### Computed band gaps for a set of crystals of space group C222

The following table lists 12 crystals of space group C222 together with their band gaps, values that were obtained from MS2 calculations carried out in VASP. Before these calculations were carried out, the crystal structures had been relaxed with a different method, PBEsol. Whereas the other quantities were calculated, the mean atomic mass is obtained directly from the formula of each crystal.

```
crystal      band gap (eV)  mean atomic mass (u)
Cs2Zn3GeAs4          0.000                    83
Na2Zn3GeAs4          0.000                    61
AgAuPb8              0.000                   196
Rb2Zn3GeAs4          0.000                    74
Cr2MoSi6             0.630                    41
SnC2O6               2.749                    27
Ge2SnO6              2.915                    40
Zr2HfTiO8            3.385                    45
Si2SnO6              3.651                    30
Ti2SnO6              3.892                    34
TiSi2O6              4.596                    22
Si2CO6               6.401                    18
```

On the whole, crystals with a higher mean atomic mass tend to have a smaller band gap, although the tendency is not without exceptions. The comparison between Zr2HfTiO8 and SnC2O6 does not fit this picture. The mean atomic mass of Zr2HfTiO8 is 45 u, higher than the 27 u of SnC2O6, but the band gap of Zr2HfTiO8 is larger, at 3.385 eV compared with 2.749 eV. Taken as a group, the 7 crystals that contain oxygen show a mean band gap of 3.941 eV, compared with 0.126 eV for the others.